**Mean nearest-neighbour distance and surface energy of films with (10-10) faces**

For 17 films with (10-10) faces, I calculated mean nearest-neighbour distance and surface energy with PET-OMAD-S+D3(BJ) in UPET 0.3.1, and the table collects them.

```
crystal,crystal structure,film,mean nearest-neighbour distance (Å),surface energy (J/m²)
AlN(10-10),wurtzite,8.1 Å,1.820,2.717
GaAlN2(10-10),R-3m,5.1 Å,1.824,3.016
InCuO2(10-10),R-3m,4.8 Å,1.868,1.768
GaN(10-10),wurtzite,8.3 Å,1.871,2.129
AlGa5N6(10-10),P31m,14.3 Å,1.891,2.279
AlInO3(10-10),P6_3/mmc,8.5 Å,1.902,1.440
ZnO(10-10),wurtzite,11.2 Å,1.911,1.315
ScGaN2(10-10),R-3m,5.4 Å,1.920,2.309
Mg2ZnO3(10-10),P-3m1,10.4 Å,1.987,3.213
SrNiO3(10-10),P6_3mc,9.3 Å,1.993,0.989
ZnS(10-10),wurtzite,6.6 Å,2.235,0.724
AlP(10-10),wurtzite,16.6 Å,2.325,1.174
Al6SbAs3P2(10-10),P31m,6.0 Å,2.381,1.085
GaAs(10-10),wurtzite,10.3 Å,2.404,0.853
CdS(10-10),wurtzite,3.6 Å,2.435,0.517
InP(10-10),wurtzite,10.8 Å,2.493,0.868
InAs(10-10),wurtzite,14.9 Å,2.595,0.712
```

The highest surface energy in the table belongs to Mg2ZnO3(10-10) at 3.213 J/m², and the lowest to CdS(10-10) at 0.517 J/m². Mostly, the crystals with a larger mean nearest-neighbour distance show a lower surface energy. Against the tendency, Mg2ZnO3(10-10) and InCuO2(10-10) stand the other way round in surface energy: Mg2ZnO3(10-10) has the larger mean nearest-neighbour distance (1.987 Å vs. 1.868 Å), but a surface energy of 3.213 J/m², which is higher than 1.768 J/m². Similar mean nearest-neighbour distance doesn't guarantee similar surface energy. For Mg2ZnO3(10-10) and SrNiO3(10-10), the mean nearest-neighbour distance is 1.987 Å and 1.993 Å, while the surface energy is 3.213 J/m² and 0.989 J/m². If you take the 5 crystals that contain nitrogen, their surface energy averages 2.490 J/m², while the rest come to 1.222 J/m².